### Table of mean nearest-neighbour distance and elastic constant C44 for crystals that contain oxygen

We calculated the mean nearest-neighbour distance and elastic constant C44 of 10 crystals that contain oxygen with MACE-MPA-0, using MACE 0.3.16. The table collects the results. The mean atomic mass is not a calculated result. It follows from the formula.

```json
[
  {"crystal": "Mg6SnO7 (R-3m)", "mean atomic mass (u)": 26.90, "mean nearest-neighbour distance (Å)": 2.149, "C44 (GPa)": 28.9},
  {"crystal": "SnSiO4 (P-42_1m)", "mean atomic mass (u)": 35.13, "mean nearest-neighbour distance (Å)": 1.841, "C44 (GPa)": 129.3},
  {"crystal": "Cu4SiSnO8 (I-4)", "mean atomic mass (u)": 37.78, "mean nearest-neighbour distance (Å)": 1.836, "C44 (GPa)": 25.8},
  {"crystal": "BaCaNb2O6 (P4/mmm)", "mean atomic mass (u)": 45.92, "mean nearest-neighbour distance (Å)": 2.199, "C44 (GPa)": 38.7},
  {"crystal": "Ca4SbPO (I4mm)", "mean atomic mass (u)": 47.01, "mean nearest-neighbour distance (Å)": 2.591, "C44 (GPa)": 32.5},
  {"crystal": "HfGe2SnO8 (I-4m2)", "mean atomic mass (u)": 47.54, "mean nearest-neighbour distance (Å)": 1.826, "C44 (GPa)": 67.0},
  {"crystal": "BaSrRuO4 (I4mm)", "mean atomic mass (u)": 55.72, "mean nearest-neighbour distance (Å)": 2.193, "C44 (GPa)": 39.0},
  {"crystal": "HfTa2O6 (I4/mmm)", "mean atomic mass (u)": 70.71, "mean nearest-neighbour distance (Å)": 2.173, "C44 (GPa)": 20.9},
  {"crystal": "BaSnSeO2 (P4/mmm)", "mean atomic mass (u)": 73.40, "mean nearest-neighbour distance (Å)": 2.467, "C44 (GPa)": 25.8},
  {"crystal": "BaTaPO2 (P4/mmm)", "mean atomic mass (u)": 76.25, "mean nearest-neighbour distance (Å)": 2.359, "C44 (GPa)": 37.9}
]
```

The elastic constant C44 ranges from 20.9 GPa for HfTa2O6 up to 129.3 GPa for SnSiO4. Sorting by elastic constant C44 does not bring the mean nearest-neighbour distance into any clear order.